All values in the table are calculated results: the gap between filled and empty levels and maximum shift of a host atom of 12 point defects in crystals that contain yttrium, obtained with r2SCAN in the unnamed code.

```
crystal    crystal structure                                                                                              defect  gap between filled and empty levels (eV)  max. shift of a host atom (Å)
Y2Sc4O9                   R3                                                    Sc-on-Y antisite (7-fold site), cell of 60 atoms                                     4.116                          0.149
YScSi2O7                C2/m                                                           O vacancy (site 5 of 5), cell of 43 atoms                                     3.343                          0.224
YScTa2O8                  P2                                            O vacancy (next to 1 Sc, 1 Ta and 1 Y), cell of 23 atoms                                     1.162                          0.139
LaLuY2O6                P3m1                                                                   Lu interstitial, cell of 31 atoms                                     0.000                          0.372
YSc2InN4               I-4m2  N vacancy (next to 2 In, 3 Sc and 1 Y), −0.75% biaxial strain in the (001) plane, cell of 39 atoms                                     0.000                          0.135
Y2O3                    R-3c                                                                         O vacancy, cell of 29 atoms                                     1.560                          0.090
YAlO3                    R32                                                                    Y interstitial, cell of 41 atoms                                     0.608                          1.145
Y2Sc2InN5               C2/m                                                                    H interstitial, cell of 31 atoms                                     0.000                          0.265
YSc4N5                  C2/m                                                                         Y vacancy, cell of 49 atoms                                     0.000                          0.135
YNbO4                   C2/c                                                           O vacancy (3-fold site), cell of 23 atoms                                     1.092                          0.222
YAlIn2O6                  R3                                                           O vacancy (site 2 of 2), cell of 39 atoms                                     2.197                          0.258
YSc2Ga2N5               R-3m                                                 N vacancy (next to 3 Ga and 3 Sc), cell of 29 atoms                                     0.000                          0.086
```

In this table we could not see any clear relation between the gap between filled and empty levels and the maximum shift of a host atom. On average, the gap between filled and empty levels is 1.760 eV for the 8 crystals that contain oxygen and 0.000 eV for the rest.